### Point defects in crystals that contain sulfur: calculated defect formation energy and gap between filled and empty levels

For 12 point defects in crystals that contain sulfur we calculated the defect formation energy and gap between filled and empty levels with PBEsol, using GPAW. The results are collected in the table below.

| crystal | crystal structure | defect | defect formation energy (eV) | gap between filled and empty levels (eV) |
|---|---|---|---|---|
| WMoS4 | – | S-on-W antisite, sheet, cell of 36 atoms | 6.0 | 0.441 |
| Hf2Te3S3 | – | Hf vacancy (7-fold site), sheet, cell of 31 atoms | 4.4 | 0.000 |
| NaS | P6_3/mmc | Na vacancy (site 1 of 2), +1% biaxial strain in the (0001) plane, cell of 31 atoms | 2.5 | 0.000 |
| HfWTe3S | – | W vacancy, sheet, cell of 35 atoms | 2.2 | 0.000 |
| Pd3Pb2S2 | R-3m | Pb vacancy (8-fold site), cell of 27 atoms | 1.9 | 0.000 |
| Ga4CdBi4S | Cm | Bi vacancy (site 3 of 4), cell of 29 atoms | 1.8 | 0.000 |
| Cd4Te2SeS | R3m | Cd interstitial, cell of 33 atoms | 1.7 | 0.000 |
| ZnHgS2 | P6_3mc | Cu interstitial, cell of 33 atoms | 1.6 | 0.000 |
| CrCuS2 | R3m | S-on-Cu antisite, cell of 28 atoms | 1.6 | 0.000 |
| GeS | R3m | Ge-on-S antisite, cell of 32 atoms | 1.1 | 0.000 |
| SnSeS | I4_1md | Se interstitial, cell of 25 atoms | 1.1 | 0.000 |
| Ge2SeS | – | S-on-Se antisite, sheet, cell of 36 atoms | −0.2 | 1.057 |

Of the crystals listed, the S-on-W antisite in WMoS4 has the highest defect formation energy (6.0 eV) and the S-on-Se antisite in Ge2SeS has the lowest defect formation energy (−0.2 eV). In this table, defect formation energy and gap between filled and empty levels show no clear relation to each other. Splitting the table by whether the crystals contain selenium gives a mean defect formation energy of 0.9 eV for those 3 crystals and 2.6 eV for the rest. The pure elements serve as the source and sink for exchanged atoms, and all defects are neutral.